For 9 crystals with the half-Heusler structure, the elastic constant C12 and lattice parameter a were calculated with MACE-MPA-0 using MACE 0.3.16, and the results are given below.

```json
[
  {"crystal": "NiIrSi", "C12 (GPa)": 201.5, "a (Å)": 5.56},
  {"crystal": "HfIrAs", "C12 (GPa)": 146.5, "a (Å)": 6.13},
  {"crystal": "HfNiSi", "C12 (GPa)": 116.3, "a (Å)": 5.77},
  {"crystal": "ScRhSe", "C12 (GPa)": 103.6, "a (Å)": 6.11},
  {"crystal": "TiAlMo", "C12 (GPa)": 78.5, "a (Å)": 6.08},
  {"crystal": "GdAuSn", "C12 (GPa)": 65.1, "a (Å)": 6.79},
  {"crystal": "NiSnSb", "C12 (GPa)": 52.1, "a (Å)": 6.39},
  {"crystal": "YPdSn", "C12 (GPa)": 47.0, "a (Å)": 6.70},
  {"crystal": "NaAlGe", "C12 (GPa)": 22.2, "a (Å)": 6.39}
]
```

A higher elastic constant C12 generally went together with a smaller lattice parameter a. GdAuSn and NaAlGe did not follow this tendency. GdAuSn had the higher elastic constant C12 of the two (65.1 GPa against 22.2 GPa), but its lattice parameter a of 6.79 Å was larger than the 6.39 Å of NaAlGe.